# Table of density, mean nearest-neighbour distance and maximum zone-centre phonon frequency without LO shift for crystals that contain arsenic

For each of 13 crystals that contain arsenic the table gives density, mean nearest-neighbour distance and maximum zone-centre phonon frequency without LO shift from PBEsol calculations run in VASP.

| crystal | structure | density (g/cm³) | mean nearest-neighbour distance (Å) | max. phonon at Γ, no LO shift (cm⁻¹) |
|---|---|---|---|---|
| Cu3AsSe4 | P-43m | 5.7 | 2.377 | 219 |
| AlIn4Sb3As2 | Cm | 5.4 | 2.630 | 330 |
| AlIn4As3P2 | C2 | 5.0 | 2.490 | 404 |
| Al2Ga2InAs5 | Imm2 | 4.8 | 2.477 | 374 |
| B2AsN | R3m | 4.7 | 1.714 | 975 |
| AlGa3As3P | Pm | 4.6 | 2.409 | 412 |
| CaCdAsBr | P-6m2 | 4.3 | 2.759 | 227 |
| Al3GaSbAs3 | R3m | 4.2 | 2.494 | 371 |
| Cs2YAsSe | P-6m2 | 4.0 | 3.112 | 223 |
| BaCa2As2 | P-3m1 | 3.8 | 3.022 | 205 |
| Si2As2O | Cmc2_1 | 3.7 | 1.944 | 854 |
| B6As | R-3m | 3.6 | 1.782 | 1018 |
| Mg3As2 | Pn-3m | 3.2 | 2.669 | 356 |

In this table, a larger mean nearest-neighbour distance usually comes with a lower maximum zone-centre phonon frequency without LO shift. An exception: Al3GaSbAs3 has a larger mean nearest-neighbour distance than Cu3AsSe4 (2.494 Å against 2.377 Å), yet its maximum zone-centre phonon frequency without LO shift is higher (371 cm⁻¹ against 219 cm⁻¹).